# Films that contain silicon: calculated work function, surface energy and net spin moment per atom

The work function, surface energy and net spin moment per atom of 12 films that contain silicon were calculated with PBEsol in GPAW, and the results are collected in the following table.

| crystal | crystal structure | film | work function (eV) | surface energy (J/m²) | net moment per atom (μB) |
|---|---|---|---|---|---|
| VPtSi(110) | half-Heusler | 4.1 Å | 4.62 | 2.0 | 0.34 |
| TiMnSi2(100) | Pmn2_1 | 5.6 Å | 4.49 | 2.0 | 0.27 |
| CoRuSi2(001) | P2_1 | 4.6 Å | 4.65 | 2.2 | 0.03 |
| VWSi3Ge(010) | Amm2 | 6.8 Å | 4.32 | 2.2 | 0.15 |
| VMo2Si5Ge(010) | Cm | 6.8 Å | 4.26 | 2.3 | 0.13 |
| CeRu2Si2(100) | I4/mmm | 6.2 Å | 4.19 | 2.3 | 0.04 |
| VSi2(0001) | P6_422 | 8.4 Å | 4.20 | 2.4 | 0.22 |
| CrCo2Si(110) | Heusler | 7.9 Å | 4.85 | 2.4 | 0.62 |
| CrFeSi2(001) | P2_1 | 4.5 Å | 4.70 | 2.4 | 0.63 |
| Co2Si(001) | Pnma | 13.9 Å | 4.74 | 2.6 | 0.26 |
| CrRu2Si(110) | Heusler | 8.3 Å | 4.77 | 2.6 | 0.47 |
| Fe2Si(001) | I4/mmm | 4.4 Å | 4.66 | 3.1 | 1.36 |

The net spin moment per atom and the work function tend to rise together: where the net spin moment per atom is larger, the work function is usually larger too. VSi2(0001) and CoRuSi2(001) go against this tendency. VSi2(0001) has the larger net spin moment per atom (0.22 μB against 0.03 μB), yet its work function is smaller: 4.20 eV against 4.65 eV. Likewise, Fe2Si(001) has a larger net spin moment per atom than CrRu2Si(110) (1.36 μB versus 0.47 μB), but its work function is smaller, with 4.66 eV for Fe2Si(001) compared with 4.77 eV for CrRu2Si(110). Of all the crystals in the table, Fe2Si(001) has the largest net spin moment per atom, 1.36 μB, and CoRuSi2(001) the smallest, 0.03 μB.